In the table that follows, 8 point defects in crystals that contain cadmium are listed together with their gap between filled and empty levels, defect formation energy and maximum shift of a host atom, as calculated with r2SCAN in VASP.

```
crystal	crystal structure	defect	gap between filled and empty levels (eV)	defect formation energy (eV)	max. shift of a host atom (Å)
Mg2Zn2CdO5	R3m	H interstitial, cell of 31 atoms	0.000	0.4	0.417
Cd3HgSeS3	P3m1	Se interstitial, cell of 33 atoms	0.556	1.4	1.258
CdAs2	I4_122	As interstitial, cell of 25 atoms	0.000	1.9	0.929
CdCl2	–	Cd vacancy, sheet, cell of 35 atoms	0.049	2.6	0.057
Cd5Te4Se	R3m	Te vacancy (site 3 of 4), cell of 29 atoms	0.862	2.9	0.865
MgZnCdO3	Cm	O vacancy (next to 2 Cd, 1 Mg and 1 Zn), cell of 35 atoms	1.789	3.3	0.356
Cd2SeS	P3m1	Cd vacancy (next to 3 S and 1 Se), cell of 35 atoms	0.000	4.2	0.233
TiCd2SnO6	R3	Ti vacancy, cell of 39 atoms	0.000	16.0	0.296
```

No clear relation between the gap between filled and empty levels and the maximum shift of a host atom can be discerned in this table.

Energies are given for neutral defects. The pure elements serve as the reservoirs with which atoms are exchanged.